# Table of crystals with the zinc-blende structure with elastic constant C12, mean nearest-neighbour distance and elastic constant C11

The elastic constant C12, mean nearest-neighbour distance and elastic constant C11 of 8 crystals with the zinc-blende structure are given below. Each value is a calculated result. The calculations used CHGNet 0.3.0+D3(BJ) in the chgnet package.

```
crystal  C12 (GPa)  mean nearest-neighbour distance (Å)  C11 (GPa)
GaAs            96                                2.441      97.78
AlAs            44                                2.446      44.19
CdS             49                                2.543      80.47
GaSb            45                                2.639      43.92
InAs            44                                2.642      44.07
AlSb            54                                2.654      54.65
CdTe            31                                2.824      33.06
InSb            52                                2.840      50.64
```

The elastic constant C11 mostly grows with the elastic constant C12. A few crystals may break this pattern. An exception: GaSb has an elastic constant C12 of 45 GPa, above the 44 GPa of AlAs. Its elastic constant C11, 43.92 GPa, is lower than the 44.19 GPa of AlAs. The highest elastic constant C12 belongs to GaAs, with 96 GPa. The lowest belongs to CdTe, with 31 GPa. In the series AlAs 44 GPa, GaAs 96 GPa, InAs 44 GPa, one element moves down its group. The elastic constant C12 neither rises nor falls all the way.